Density, mean nearest-neighbour distance and formation energy of crystals that contain germanium

The following table contains calculated values of the density, mean nearest-neighbour distance and formation energy for 14 crystals that contain germanium. The calculations were carried out in VASP with LAK.

```
crystal,density (g/cm³),mean nearest-neighbour distance (Å),formation energy (eV/atom)
SiGe7 (P3m1),4.70,2.48,0.0254
SiGeSn2 (P-4m2),4.77,2.66,0.1189
MgGeN2 (R3m),4.25,1.89,-0.5327
GeSn2P4 (P2_1/m),3.61,2.43,0.2573
GeSnO4 (Cmmm),6.51,1.93,-1.9159
SiGe (R-3m),3.79,2.42,0.0331
NbGe2 (P6_222),7.86,2.70,-0.2499
GeSnC4 (P3m1),5.61,1.83,1.1842
Ge4Sn3Pb (Amm2),5.61,2.72,0.0842
MgGeN2 (R-3m),5.46,2.08,-0.4367
Si2Ge4SnPb (I-4),5.25,2.52,0.1234
GeSb2Se4 (I-4m2),5.41,2.87,-0.0398
SiGeSn2 (C2/m),4.77,2.58,0.1494
Si2GeSnC2 (Imm2),4.85,2.03,0.4446
```

The formation energy and the density do not appear to be related in any clear way here.